The table below covers 14 crystals of space group Cm. For each one it gives the shear modulus and mean nearest-neighbour distance as I computed them with PET-OMAD-S in UPET.

```
crystal	shear modulus (GPa)	mean nearest-neighbour distance (Å)
Cd4TeSe2S	15	2.601
Zn2Cd2Te3S	18	2.547
KNaAg4S3	12	2.611
Sn4Te2SeS5	19	2.645
Tl2Bi2TeSe3	18	3.015
Si9Ge2Sn	43	2.373
Al6SbAs4P	36	2.439
Ge2SnS3	22	2.542
ScAlInN3	55	2.000
In4SbAs2P	24	2.616
HfNb5C3N3	149	2.184
AlIn2SbAs2	25	2.560
YAlGaInN4	46	1.977
Ta5VN6	175	2.061
```

I get the highest shear modulus for Ta5VN6, 175 GPa, and the lowest shear modulus for KNaAg4S3, 12 GPa. Crystals with a higher shear modulus mostly have a smaller mean nearest-neighbour distance, though not in every case. I'd point to In4SbAs2P and Zn2Cd2Te3S as one exception. The shear modulus is 24 GPa for In4SbAs2P and 18 GPa for Zn2Cd2Te3S, while the mean nearest-neighbour distance is 2.616 Å for In4SbAs2P and 2.547 Å for Zn2Cd2Te3S, so the mean nearest-neighbour distance of In4SbAs2P is larger despite its higher shear modulus.